Change in volume per atom, density of states near the Fermi level, substitution energy and distance to the site's neighbours calculated for point defects in crystals that contain hafnium

For 10 point defects in crystals that contain hafnium, the change in volume per atom, density of states near the Fermi level, substitution energy and distance to the site's neighbours were calculated with PBEsol using VASP, and the results are collected in the table.

| crystal | crystal structure | defect | change in volume (%) | DOS within 0.4 eV of the Fermi level (states/eV per atom) | substitution energy (eV) | mean distance to neighbours (Å) |
|---|---|---|---|---|---|---|
| Zr2Hf2C3N | R-3m | Bi-doped, cell of 32 atoms | 2.4 | 0.143 | 6.9 | 2.44 |
| HfN | rock salt | Co-doped, cell of 32 atoms | -1.0 | 0.439 | 4.8 | 2.25 |
| Zr2HfCN2 | P3m1 | P-doped, cell of 24 atoms | 4.2 | 0.295 | 3.1 | 2.44 |
| HfCu2P2 | P-3m1 | Te-doped, cell of 30 atoms | 3.4 | 0.196 | 1.5 | 2.79 |
| ZrHf3C3N | R3m | B-doped, cell of 32 atoms | 0.6 | 0.166 | 1.2 | 2.32 |
| ZrHf2CN2 | P3m1 | S-doped, cell of 24 atoms | 2.9 | 0.283 | 0.5 | 2.44 |
| HfTa2C3 | I4/mmm | Zr-doped, cell of 30 atoms | 0.3 | 0.291 | 0.3 | 2.27 |
| Hf3TiN4 | Pmmm | Zr-doped, cell of 32 atoms | 0.3 | 0.329 | 0.1 | 2.25 |
| HfBe2 | P6/mmm | Ga-doped, cell of 36 atoms | 1.2 | 0.555 | -0.9 | 2.24 |
| ZrHf3N4 | Pm-3m | O-doped, cell of 32 atoms | 0.1 | 0.295 | -1.0 | 2.34 |

Of the crystals in the table, P-doped Zr2HfCN2 had the largest change in volume per atom, at 4.2 %, and Co-doped HfN the smallest change in volume per atom, at -1.0 %. A larger distance to the site's neighbours tended to go with a larger change in volume per atom in this set. O-doped ZrHf3N4 did not follow this tendency. Its distance to the site's neighbours was larger than that of Ga-doped HfBe2 (2.34 Å against 2.24 Å), yet its change in volume per atom was smaller, at 0.1 % against 1.2 %. Co-doped HfN and Ga-doped HfBe2 had nearly the same distance to the site's neighbours (2.25 Å and 2.24 Å) but a clearly different change in volume per atom: -1.0 % against 1.2 %.

Defects carried no charge in these calculations. Their energies were referenced to the pure elements, which served as the source and sink of the exchanged atoms.